## Crystals of space group Cmmm: calculated densities of states near the Fermi level

For 16 crystals of space group Cmmm, the densities of states near the Fermi level were calculated with PBE in FLEUR. The values are collected in the following table. The geometries had been optimized with r2SCAN prior to the calculations reported here. The mean atomic mass in the table is not a calculated result but follows directly from the chemical formula.

| crystal | mean atomic mass (u) | DOS within 0.2 eV of the Fermi level (states/eV per atom) |
|---|---|---|
| WMo | 139.9 | 0.54 |
| In4Sb3As | 112.4 | 0.54 |
| TaSi | 104.5 | 0.41 |
| HfSi | 103.3 | 0.47 |
| Ga4Sb3As | 89.9 | 0.51 |
| ZrHf2NbN4 | 74.6 | 0.37 |
| HfTaNb2C4 | 74.2 | 0.33 |
| AlMo | 61.5 | 0.56 |
| Al4CuPt | 61.1 | 0.33 |
| NbSi | 60.5 | 0.52 |
| ZrSi | 59.7 | 0.47 |
| Nb4CN3 | 53.2 | 0.40 |
| Ti2AlCu | 46.6 | 1.05 |
| VSi | 39.5 | 0.71 |
| TiSi | 38.0 | 0.58 |
| TiAl2 | 33.9 | 0.43 |

The mean density of states near the Fermi level is 0.69 states/eV per atom among the 3 crystals that contain titanium and 0.47 states/eV per atom among the others. Knowing the density of states near the Fermi level of a crystal in this table gives no clear indication of its mean atomic mass.